Comparing crystals with the cubic perovskite structure by shortest interatomic distance, band gap and volume per atom

None of the numbers below were measured. The shortest interatomic distance, band gap and volume per atom of these 9 crystals with the cubic perovskite structure were calculated with PBE in the unnamed code. Mean atomic masses need no calculations of this kind, since the formula fixes them. Keep in mind that PBE tends to give band gaps smaller than those found in measurements. PBE usually gives volumes slightly larger than measured ones, and therefore densities that are slightly too low.

```
crystal  shortest distance (Å)  mean atomic mass (u)  band gap (eV)  volume per atom (Å³)
RbSrBr3                  2.999                 82.56           3.88                 43.17
KMnBr3                   2.682                 66.75           0.88                 30.87
CaTiSe3                  2.495                 64.97           0.00                 24.86
RbGeF3                   2.245                 43.02           2.02                 18.11
BaSnO3                   2.088                 60.81           0.48                 14.57
PbTiO3                   1.983                 60.61           1.66                 12.48
CaTiO3                   1.941                 27.19           1.90                 11.70
SrVO3                    1.929                 37.31           0.00                 11.49
LaAlO3                   1.906                 42.78           3.50                 11.08
```

Sorting by shortest interatomic distance gives exactly the same order as sorting by volume per atom, without a single exception. Of all the crystals here, RbSrBr3 has the largest shortest interatomic distance (2.999 Å) and LaAlO3 the smallest (1.906 Å). The 5 crystals that contain oxygen have a mean shortest interatomic distance of 1.969 Å, compared with 2.605 Å for the rest.